Table: formation energy, density and mean nearest-neighbour distance of crystals of space group R-3m that contain sulfur

For 20 crystals of space group R-3m that contain sulfur, the formation energy, density and mean nearest-neighbour distance were calculated with HSE06 in VASP. The results are given below.

```
crystal  formation energy (eV/atom)  density (g/cm³)  mean nearest-neighbour distance (Å)
AuIrS2                       -0.493             9.78                                2.319
Pb2SeS                       -0.578             7.81                                3.016
GaAuS2                       -0.467             6.80                                2.331
InAuS2                       -0.481             6.52                                2.371
AlAuS2                       -0.827             6.17                                2.327
ScAuS2                       -1.380             5.52                                2.365
Sn2SO3                       -1.219             5.33                                2.169
MgHgS2                       -0.828             4.93                                2.391
Sn2TeS3                      -0.309             4.89                                2.633
Sn2SeS3                      -0.398             4.68                                2.590
CuInS2                       -0.525             4.41                                2.262
GaCuS2                       -0.500             4.23                                2.222
LiInS2                       -0.989             4.14                                2.637
ScInS2                       -1.441             4.08                                2.737
YCuS2                        -1.556             3.52                                2.289
AlCuS2                       -0.864             3.45                                2.216
ScCuS2                       -1.439             3.26                                2.253
MgZnS2                       -0.962             2.77                                2.247
NaScS2                       -1.937             2.72                                2.662
KScS2                        -1.942             2.67                                2.747
```

Across the table, Sn2TeS3 is at the top end of the formation energy range with -0.309 eV/atom, and KScS2 is at the bottom end with -1.942 eV/atom. In general, a higher formation energy goes with a higher density in this table. Sn2TeS3 is an exception to this: its formation energy is higher than that of Pb2SeS (-0.309 eV/atom against -0.578 eV/atom), yet its density is lower (4.89 g/cm³ against 7.81 g/cm³). A further case concerns GaCuS2 and ScAuS2. Here GaCuS2 has the higher formation energy, -0.500 eV/atom against -1.380 eV/atom for ScAuS2, and its density (4.23 g/cm³) is still lower than that of ScAuS2 (5.52 g/cm³). The formation energy is almost equal for AuIrS2 and GaCuS2, at -0.493 eV/atom and -0.500 eV/atom. Their density differs clearly, with 9.78 g/cm³ against 4.23 g/cm³. A mean formation energy of -1.628 eV/atom is found for the 5 crystals that contain scandium. The other crystals average -0.733 eV/atom.